Volume per atom and shear modulus for a set of crystals that contain cadmium

Using the unnamed code with r2SCAN, the volume per atom and shear modulus were calculated for 9 crystals that contain cadmium, and the table below gives the values.

| crystal | structure | volume per atom (Å³) | shear modulus (GPa) |
|---|---|---|---|
| CdS | P6_3mc | 25.4 | 17.0 |
| Li2CdSiSe4 | I-4 | 24.3 | 15.6 |
| CdAg2SnTe3S | Cc | 31.3 | 13.2 |
| ZnCdO2 | P3m1 | 13.9 | 24.9 |
| ZnCdO2 | P-4m2 | 13.9 | 25.2 |
| BeCd3Se2S2 | Cmm2 | 23.7 | 22.4 |
| YCd3 | Fm-3m | 22.7 | 25.3 |
| Mg2CdO3 | P2_1/m | 10.6 | 89.1 |
| Cd6Se5S | R3 | 28.3 | 15.2 |

The shear modulus spans from 13.2 GPa for CdAg2SnTe3S up to 89.1 GPa for Mg2CdO3. On the whole, a higher shear modulus goes with a smaller volume per atom in this table.

For YCd3 and ZnCdO2 (P3m1) the tendency does not hold. With 25.3 GPa, the shear modulus of YCd3 is higher than the 24.9 GPa of ZnCdO2 (P3m1), yet its volume per atom, 22.7 Å³, is larger than 13.9 Å³. Taken on their own, the 3 crystals that contain oxygen give a mean shear modulus of 46.4 GPa, against 18.1 GPa for the rest.